The following table holds results for 10 crystals that contain titanium, namely their elastic constant C11, elastic constant C12, volume per atom and Young's modulus. These were computed with PET-OMAD-S in UPET 0.3.1.

```
crystal             C11 (GPa)  C12 (GPa)  volume per atom (Å³)  Young's modulus (GPa)
TiAlCuIr (F-43m)       198.18     168.96                  13.7                 128.58
Ti2Ir (I4/mcm)         165.77     161.96                  16.4                  47.21
TiAlCu2 (P4mm)         151.00     104.22                  13.4                  98.30
TiNbMo2 (F-43m)        275.89     144.18                  15.8                 126.04
TiAlWMo (F-43m)        203.27     186.33                  15.3                  93.10
TiPd3 (Cu3Au type)     285.55     140.15                  14.5                 247.72
TiTaNbAl5 (P4/mmm)     175.84     114.24                  16.0                 176.22
MgTiAl2N4 (P-6m2)      323.94     229.75                  10.8                 226.44
TiVMoN3 (P3m1)         472.92     178.61                   9.2                 339.42
Ti5AlSb2 (I4/mcm)      222.78      86.95                  17.3                 155.81
```

At 472.92 GPa, the elastic constant C11 of TiVMoN3 is the highest in this set, while TiAlCu2 has the lowest elastic constant C11, 151.00 GPa. As a general tendency, the elastic constant C11 and the Young's modulus rise together: crystals whose elastic constant C11 is higher usually have a higher Young's modulus. This does not hold for TiNbMo2 and TiTaNbAl5. Although TiNbMo2 has the higher elastic constant C11 of the two (275.89 GPa against 175.84 GPa), its Young's modulus is lower, at 126.04 GPa against 176.22 GPa. Among the crystals, 3 contain molybdenum. Their mean elastic constant C11 is 317.36 GPa, compared with 217.58 GPa for the remaining ones.